### Computed mean nearest-neighbour distance and band gap of crystals that contain gallium

For 7 crystals that contain gallium, the mean nearest-neighbour distance and band gap listed in the table are results of calculations carried out with VASP at the PBE+SOC level. Unlike the other entries, the mean atomic mass is taken from the formula rather than from the calculations.

```
crystal             mean nearest-neighbour distance (Å)  mean atomic mass (u)  band gap (eV)
GaRu (CsCl type)                                  2.623                    85            0.0
TiGa3 (I4/mmm)                                    2.688                    64            0.0
GaSb (zinc blende)                                2.692                    96            0.0
Ga2InN3 (P3m1)                                    1.991                    49            0.3
GaBPN (P3m1)                                      1.786                    31            0.4
GaP (zinc blende)                                 2.384                    50            1.6
AlGa2N3 (P3m1)                                    1.933                    35            2.1
```

In most of these crystals a higher mean atomic mass is matched by a larger mean nearest-neighbour distance, although this holds as a tendency rather than a rule. One pair that goes against it is GaRu and TiGa3. Although GaRu has the higher mean atomic mass, 85 u compared with 64 u, its mean nearest-neighbour distance of 2.623 Å is smaller than the 2.688 Å of TiGa3. The mean nearest-neighbour distance spans the range from 1.786 Å for GaBPN to 2.692 Å for GaSb.